# Calculated minimum optical phonon frequency and maximum zone-centre phonon frequency without LO shift for crystals of space group Imm2 that contain oxygen

Here are calculated minimum optical phonon frequency and maximum zone-centre phonon frequency without LO shift for 8 crystals of space group Imm2 that contain oxygen. The calculations were done with SevenNet-0 in SevenNet 0.13.0.

<table>
<tr><th>crystal</th><th>min. optical phonon at Γ (cm⁻¹)</th><th>max. phonon at Γ, no LO shift (cm⁻¹)</th></tr>
<tr><td>Sr2Ca2Sb2O</td><td>49</td><td>297</td></tr>
<tr><td>NaLaSn2O6</td><td>40</td><td>699</td></tr>
<tr><td>BaCaRu2O6</td><td>-76</td><td>511</td></tr>
<tr><td>CaTi2PbO6</td><td>-94</td><td>772</td></tr>
<tr><td>SrHfAl2O6</td><td>-182</td><td>762</td></tr>
<tr><td>Sr2Ca2Bi2O</td><td>36</td><td>273</td></tr>
<tr><td>ScGaCu2O4</td><td>35</td><td>715</td></tr>
<tr><td>Sr2Ca2As2O</td><td>34</td><td>343</td></tr>
</table>

Of all entries, Sr2Ca2Sb2O has the highest minimum optical phonon frequency, at 49 cm⁻¹, and SrHfAl2O6 has the lowest, at -182 cm⁻¹. As a rule, the higher the maximum zone-centre phonon frequency without LO shift, the lower the minimum optical phonon frequency, although the trend is not strict. NaLaSn2O6 does not fit the trend. Compared with Sr2Ca2As2O, its maximum zone-centre phonon frequency without LO shift is higher (699 cm⁻¹ against 343 cm⁻¹), while its minimum optical phonon frequency is higher (40 cm⁻¹ against 34 cm⁻¹). In the series Sr2Ca2As2O 34 cm⁻¹, Sr2Ca2Sb2O 49 cm⁻¹, Sr2Ca2Bi2O 36 cm⁻¹, only one element changes, moving down its group, but the minimum optical phonon frequency neither rises nor falls all the way. If you see a negative frequency in this table, read it as imaginary. It tells us that the structure is not stable in the form I computed.